For 14 crystals of space group P3m1 that contain selenium, the table gives the formation energy and lattice parameter a as calculated with PET-OMAD-S+D3(BJ) in UPET 0.3.1.

| crystal | formation energy (eV/atom) | a (Å) |
|---|---|---|
| Hg3Te2Se | −0.06 | 4.4569 |
| Cd3Te2Se | −0.33 | 4.4353 |
| Cd2TeSe | −0.36 | 4.3840 |
| Bi2TeSe | −0.25 | 4.2357 |
| Zn5HgTe3Se3 | −0.36 | 4.1137 |
| Zn5PbTe3Se3 | −0.36 | 4.0723 |
| MgZnSe2 | −0.87 | 4.0329 |
| Zn2SeS | −0.72 | 3.8373 |
| Al2Ga2Te2SeS | −0.38 | 3.8247 |
| Al4Te2SeS | −0.42 | 3.8173 |
| Al4TeSeS2 | −0.60 | 3.6798 |
| Al4Se3S | −0.66 | 3.6422 |
| WSeS | −0.79 | 3.1757 |
| MoSeS | −0.89 | 3.1693 |

No crystal here exceeds Hg3Te2Se in lattice parameter a, and none falls below MoSeS. As a tendency, the lattice parameter a is larger in those crystals whose formation energy is higher. The tendency does not hold for Al4TeSeS2 and MgZnSe2. Although Al4TeSeS2 has a higher formation energy (−0.60 eV/atom, compared with −0.87 eV/atom), its lattice parameter a is smaller: 3.6798 Å against 4.0329 Å. The tendency also fails for Al4Te2SeS and Zn2SeS. Of the two, Al4Te2SeS has the higher formation energy, at −0.42 eV/atom against −0.72 eV/atom, while its lattice parameter a (3.8173 Å) is smaller than that of Zn2SeS (3.8373 Å). A mean lattice parameter a of 3.5923 Å is found for the 7 crystals that contain sulfur, compared with 4.2473 Å for the rest.